For each of 13 films that contain magnesium, the table shows the mean nearest-neighbour distance and band gap. These are calculated values (PBEsol, VASP).

| crystal | crystal structure | film | mean nearest-neighbour distance (Å) | band gap (eV) |
|---|---|---|---|---|
| MgCd2Te2Se(11-20) | P3m1 | 6.7 Å | 2.66 | 1.8 |
| CaMgC2N4(010) | C2/m | 3.4 Å | 1.46 | 3.9 |
| MgAl2Cu(001) | Cmcm | 14.2 Å | 2.53 | 0.0 |
| Mg2AgPt(110) | P4/mmm | 6.6 Å | 2.68 | 0.0 |
| Mg3Se2S(10-10) | P-3m1 | 9.8 Å | 2.50 | 0.6 |
| MgSe(10-10) | wurtzite | 11.0 Å | 2.52 | 2.6 |
| LiMg2Pt(110) | Heusler | 9.0 Å | 2.69 | 0.0 |
| MgAl(10-10) | R-3m | 10.5 Å | 2.84 | 0.0 |
| MgSc(110) | CsCl type | 12.6 Å | 3.05 | 0.0 |
| MgSnN2(11-20) | P3m1 | 5.1 Å | 2.01 | 0.3 |
| Mg2ZnCdO4(11-20) | R-3m | 4.6 Å | 2.07 | 0.0 |
| MgCd3(0001) | P6_3/mmc | 5.0 Å | 3.07 | 0.0 |
| MgSiO3(100) | C2/m | 15.5 Å | 1.78 | 3.3 |

Of all entries, MgCd3(0001) has the largest mean nearest-neighbour distance (3.07 Å) and CaMgC2N4(010) the smallest mean nearest-neighbour distance (1.46 Å). Crystals with a larger mean nearest-neighbour distance tend to have a smaller band gap. MgCd2Te2Se(11-20) and Mg2ZnCdO4(11-20) run the other way. The mean nearest-neighbour distance of MgCd2Te2Se(11-20), at 2.66 Å, is larger than the 2.07 Å of Mg2ZnCdO4(11-20), yet the band gap of MgCd2Te2Se(11-20) is larger, at 1.8 eV against 0.0 eV. MgCd2Te2Se(11-20) and LiMg2Pt(110) have nearly the same mean nearest-neighbour distance (2.66 Å and 2.69 Å) but clearly different band gap (1.8 eV and 0.0 eV).